## Maximum shift of a host atom and density of states near the Fermi level across point defects in crystals that contain nitrogen

Each row is one of 6 point defects in crystals that contain nitrogen. The columns give maximum shift of a host atom and density of states near the Fermi level. Every value was calculated with LDA, using CP2K.

```
crystal    crystal structure                                              defect  max. shift of a host atom (Å)  DOS within 0.4 eV of the Fermi level (states/eV per atom)
Al2InPN2                P3m1    P-on-N antisite (next to 1 Al), cell of 24 atoms                          0.556                                                       0.07
Al3Ga3PN5               P3m1          Ga vacancy (site 1 of 3), cell of 35 atoms                          0.393                                                       0.22
In3AsPN                 P3m1                         P vacancy, cell of 23 atoms                          0.915                                                       0.22
Ti4CN3                 Pm-3m  Ti vacancy (next to 2 C and 4 N), cell of 31 atoms                          0.070                                                       0.31
Ti5CN4                  C2/m           N vacancy (site 1 of 2), cell of 29 atoms                          0.108                                                       0.35
Ca6SiBiN2              Fm-3m                        Ca vacancy, cell of 39 atoms                          0.173                                                       0.59
```

Sorting by density of states near the Fermi level roughly reverses the order by maximum shift of a host atom. The crystals with a higher density of states near the Fermi level mostly show a smaller maximum shift of a host atom. The Ca vacancy in Ca6SiBiN2 goes against this trend. Its density of states near the Fermi level is higher than that of the Ti vacancy in Ti4CN3, 0.59 states/eV per atom against 0.31 states/eV per atom. Yet its maximum shift of a host atom is larger, 0.173 Å against 0.070 Å. Mean maximum shift of a host atom: 0.621 Å for the 3 crystals that contain phosphorus, 0.117 Å for all others. The P vacancy in In3AsPN has the largest maximum shift of a host atom in the table: 0.915 Å. The Ti vacancy in Ti4CN3 has the smallest: 0.070 Å.